Worked example with crystals that contain lead and their minimum optical phonon frequency, band gap and maximum zone-centre phonon frequency without LO shift

We calculated the minimum optical phonon frequency, band gap and maximum zone-centre phonon frequency without LO shift for 6 crystals that contain lead and collected the results in the table below. The method was rev-vdW-DF2, and the program was VASP.

| crystal | min. optical phonon at Γ (cm⁻¹) | band gap (eV) | max. phonon at Γ, no LO shift (cm⁻¹) |
|---|---|---|---|
| PbZrO3 (P4mm) | -54 | 2.217 | 547.70 |
| CdPbCl4 (P2/m) | 35 | 3.239 | 206.75 |
| GePbCO (P3m1) | 34 | 0.000 | 661.38 |
| SiPbAs2 (R3m) | 39 | 0.000 | 417.95 |
| CdPb2Cl6 (P3m1) | 20 | 2.661 | 213.98 |
| Pb4TeSeS2 (Pmm2) | -55 | 0.214 | 231.04 |

As a rule, a higher maximum zone-centre phonon frequency without LO shift went along with a smaller band gap in this table. The rule was a tendency, and it had exceptions. Not all crystals followed this. Compared with SiPbAs2, PbZrO3 had a higher maximum zone-centre phonon frequency without LO shift, 547.70 cm⁻¹ against 417.95 cm⁻¹, and still a larger band gap, 2.217 eV against 0.000 eV.

When we read the phonon table, we treated every negative frequency as an imaginary one. An imaginary frequency indicated that the structure was not stable in this form.